Minimum direct gap and lattice parameter a across crystals of space group P-31m

Here we turn to 6 crystals of space group P-31m. Their minimum direct gap and lattice parameter a, as calculated with r2SCAN+D3(BJ) in the unnamed plane-wave code, are listed in the table that follows. The mean atomic mass in the table is not a result of the calculations but follows directly from the formula.

```
crystal  mean atomic mass (u)  minimum direct gap (eV)   a (Å)
Li2SnF6                 27.40                     6.42  4.8973
ScSiS3                  33.84                     1.35  6.1928
ScSiSe3                 61.99                     1.40  6.4780
ScSiTe3                 91.17                     1.20  7.0131
YSiTe3                  99.96                     1.33  7.2493
GeBiTe3                132.88                     0.58  7.3582
```

We can see a general tendency here: where the lattice parameter a is larger, the minimum direct gap is mostly smaller. The tendency does not hold for ScSiSe3 and ScSiS3. With a larger lattice parameter a (6.4780 Å against 6.1928 Å), ScSiSe3 still has a larger minimum direct gap (1.40 eV against 1.35 eV).